### The volume per atom and formation energy of crystals of space group Imm2

For 9 crystals of space group Imm2, the volume per atom and formation energy were calculated with revPBE using SIESTA 5.4.2, and the results are collected in the following table.

```
crystal    volume per atom (Å³)  formation energy (eV/atom)
BaTi2PbO6                 13.69                      -2.677
BaSrRu2O6                 13.16                      -1.736
TaNb3N4                   11.08                      -1.215
TaNb3P4                   16.20                      -0.980
Al3As2N                   18.67                      -0.576
TaNb3C4                   11.77                      -0.230
Ga2SbAsP2                 26.16                      -0.037
SiSn                      28.53                       0.169
SiC                       10.89                       0.455
```

At 0.455 eV/atom, the formation energy of SiC is highest among these crystals, and at -2.677 eV/atom, that of BaTi2PbO6 is lowest. No clear relation between the volume per atom and the formation energy is apparent in this table. The densities from revPBE are usually slightly too low, since the volumes it gives are slightly larger than measured ones.